**Crystals that contain zinc: effective hole mass, effective electron mass and band gap**

For 12 crystals that contain zinc, the effective hole mass, effective electron mass and band gap were calculated with mBJ using VASP, and the results are given below. Structural relaxation had been done earlier with PBEsol, and those structures were used as input.

```
crystal     structure  hole mass (mₑ)  electron mass (mₑ)  band gap (eV)
Zn3HgTe4           Cm             0.3                 0.2           1.53
ZnHgS2           P3m1             0.5                 0.2           1.69
MgZnTe2         P-4m2             0.4                 0.2           2.69
MgZn2Se3         P3m1             0.6                 0.2           2.97
MgZnSe2          P3m1             0.5                 0.2           3.10
MgZn2TeSe2       P3m1             0.4                 0.2           2.09
MgZnO2           Ima2             1.4                 0.4           3.61
Mg3ZnS2O2        Cmmm             1.5                 0.4           3.68
ZnSiN2           R-3m             0.7                 0.5           3.66
ZnSnTeSe         P3m1             0.4                 0.5           0.99
Hf2ZnHgO6         R32             1.8                 0.5           3.44
ZnPbSeS          P3m1             0.6                 0.6           1.38
```

Of all entries, the band gap of Mg3ZnS2O2 was largest (3.68 eV), and that of ZnSnTeSe was smallest (0.99 eV). As a tendency, the effective hole mass was larger for crystals with a larger band gap. MgZnTe2 and ZnPbSeS did not follow this tendency. MgZnTe2 had the larger band gap of the two (2.69 eV against 1.38 eV), but its effective hole mass of 0.4 mₑ was smaller than the 0.6 mₑ of ZnPbSeS. Although MgZnO2 and ZnSiN2 were nearly matched in band gap (3.61 eV against 3.66 eV), the effective hole mass came out at 1.4 mₑ for MgZnO2 and 0.7 mₑ for ZnSiN2.